I calculated the density and volume per atom of 10 crystals that contain silver with rSCAN, using GPAW 26.7.0, and collected the results in the table below.

```
crystal   structure  density (g/cm³)  volume per atom (Å³)
AgNO3           R3m              4.7                12.102
Li2AlAg       F-43m              4.0                15.484
CuAgPdSn     Pmn2_1             10.1                16.279
AgAu      CsCl type             14.3                17.652
AgAuPdSn     Pmn2_1             12.4                17.804
CdAg      CsCl type              9.8                18.664
Mg2AgGe       F-43m              5.0                19.071
ScAg      CsCl type              6.4                19.920
AgGaS2        I-42d              4.6                21.641
AgSn           P3m1              8.5                22.221
```

The volume per atom is largest for AgSn, at 22.221 Å³, and smallest for AgNO3, at 12.102 Å³. I could not find a clear link between the density and the volume per atom in these data. To get the density in g/cm³, I divide the mean atomic mass in u by the volume per atom in Å³ and multiply by 1.6605.